For 6 fluorine interstitials in crystals that contain nitrogen, the defect formation energy and maximum shift of a host atom were calculated with r2SCAN using the unnamed plane-wave code, and the results are collected in the table below.

```
crystal,crystal structure,defect,defect formation energy (eV),max. shift of a host atom (Å)
InN,rock salt,"F interstitial, cell of 33 atoms",1.706,1.72
Y3Sc4N7,C2/m,"F interstitial, cell of 43 atoms",-0.644,0.34
YSc4InN6,C2,"F interstitial, cell of 37 atoms",0.702,0.36
Ga3AsN2,Cmc2_1,"F interstitial, cell of 37 atoms",-0.977,0.33
ScN,rock salt,"F interstitial, cell of 33 atoms",1.058,0.28
Sc4InN5,R-3m,"F interstitial, cell of 31 atoms",0.880,0.33
```

At 1.72 Å, the maximum shift of a host atom of the F interstitial in InN exceeds that of every other entry, and at 0.28 Å, the maximum shift of a host atom of the F interstitial in ScN is below all the rest. In this table the defect formation energy and the maximum shift of a host atom vary without any obvious connection to one another. If the table is divided according to whether the crystals contain indium, the 3 that do have a mean maximum shift of a host atom of 0.80 Å and the rest 0.32 Å. Defect energies are given for neutral defects, with atoms exchanged with the pure elements.